These 6 films with (11-20) faces are listed with their work function, maximum atomic spin moment and surface energy, which we calculated with PBE in VASP 6.6.1.

| crystal | crystal structure | film | work function (eV) | max. spin moment of an atom (μB) | surface energy (J/m²) |
|---|---|---|---|---|---|
| GdInN2(11-20) | R-3m | 7.0 Å | 3.560 | 6.764 | 1.53 |
| MnCu(11-20) | R-3m | 7.7 Å | 3.896 | 3.886 | 1.54 |
| FeNi(11-20) | R-3m | 5.0 Å | 4.276 | 2.961 | 2.18 |
| CrTe(11-20) | NiAs type | 8.2 Å | 4.287 | 3.719 | 0.45 |
| CoCu(11-20) | WC type | 7.5 Å | 4.406 | 1.857 | 1.91 |
| Ni(11-20) | hcp | 5.0 Å | 4.430 | 0.756 | 2.25 |

Ni(11-20) has the highest surface energy in the table, 2.25 J/m², while CrTe(11-20) has the lowest, 0.45 J/m². A larger maximum atomic spin moment usually comes with a lower surface energy here, with some exceptions. GdInN2(11-20) breaks this: its maximum atomic spin moment is larger than that of CrTe(11-20), 6.764 μB against 3.719 μB, yet its surface energy is higher, 1.53 J/m² against 0.45 J/m².